Defect formation energy and maximum gap near the Fermi level for a set of point defects in crystals that contain silicon

The table lists the defect formation energy and maximum gap near the Fermi level of 14 point defects in crystals that contain silicon, calculated with PBEsol in GPAW 26.7.0.

```
crystal	crystal structure	defect	defect formation energy (eV)	max. gap near the Fermi level (eV)
SiGe	zinc blende	Ge interstitial, cell of 33 atoms	3.042	0.21
Si4SnC5	P3m1	C-on-Si antisite (site 2 of 4), cell of 40 atoms	4.405	0.23
TiSiC2	P6_3mc	Ti vacancy, cell of 31 atoms	3.988	0.35
SiC	P3m1	Si vacancy (site 3 of 5), cell of 39 atoms	6.700	0.39
Si	diamond	Li interstitial, cell of 55 atoms	0.146	0.46
Sr2Si	Pnma	Sr vacancy (3-fold site), cell of 23 atoms	2.478	0.47
Zn4SiGeO8	I-4	Zn interstitial, cell of 29 atoms	3.113	1.44
Si3Ge3N8	R3	Si vacancy, cell of 27 atoms	10.273	1.96
HfSi2SnO8	I-4m2	O vacancy (3-fold site), cell of 35 atoms	5.167	1.96
Si2GeN4	Imma	Ge-on-Si antisite (4-fold site), cell of 28 atoms	2.002	2.03
SnSiO4	P2	O vacancy (site 4 of 6), cell of 35 atoms	2.353	2.28
MgSiO3	Pnma	Si-on-Mg antisite, cell of 40 atoms	5.749	2.86
Si3GeO8	Cmmm	Ge-on-Si antisite (site 1 of 2), cell of 24 atoms	3.095	3.57
SiO2	P4_2/mnm	H interstitial, cell of 25 atoms	5.567	5.42
```

At 5.42 eV, the maximum gap near the Fermi level of the H interstitial in SiO2 is the largest. At 0.21 eV, that of the Ge interstitial in SiGe is the smallest. In this table, defect formation energy and maximum gap near the Fermi level show no clear relation. The defects are neutral, and their energies are for atoms exchanged with the pure elements.